In this exercise we look at 9 films with (11-20) faces. Their band gap, electron affinity and ionisation energy were calculated with PBEsol, using GPAW, and are listed in the table. Before these calculations, the structures had been relaxed with another method, LDA.

```
crystal          crystal structure    film  band gap (eV)  electron affinity (eV)  ionisation energy (eV)
Cd2TeS(11-20)                 P3m1   4.3 Å           2.33                     3.4                     5.8
LiGaO2(11-20)                 R-3m   4.3 Å           2.11                     3.3                     5.4
CsICl2(11-20)                 R-3m  15.0 Å           2.06                     3.6                     5.7
GaAlP2(11-20)                 P3m1   7.6 Å           1.76                     4.0                     5.7
CdPbTeSe(11-20)                R3m   6.4 Å           1.63                     3.2                     4.9
Ga2AsP(11-20)                  R3m   7.8 Å           1.00                     4.2                     5.2
InCuPI(11-20)                  R3m  14.5 Å           0.86                     3.8                     4.7
GaInN2(11-20)                 P3m1   8.3 Å           0.81                     4.6                     5.4
MnCdTe2(11-20)               P-3m1   4.1 Å           0.46                     4.5                     5.0
```

At the top of the range of electron affinity is GaInN2(11-20) with 4.6 eV. At the bottom is CdPbTeSe(11-20) with 3.2 eV. On the whole, the band gap is smaller where the electron affinity is larger. The tendency does not hold for Cd2TeS(11-20) and CdPbTeSe(11-20): Cd2TeS(11-20) has the larger electron affinity, 3.4 eV against 3.2 eV, but a larger band gap, 2.33 eV against 1.63 eV.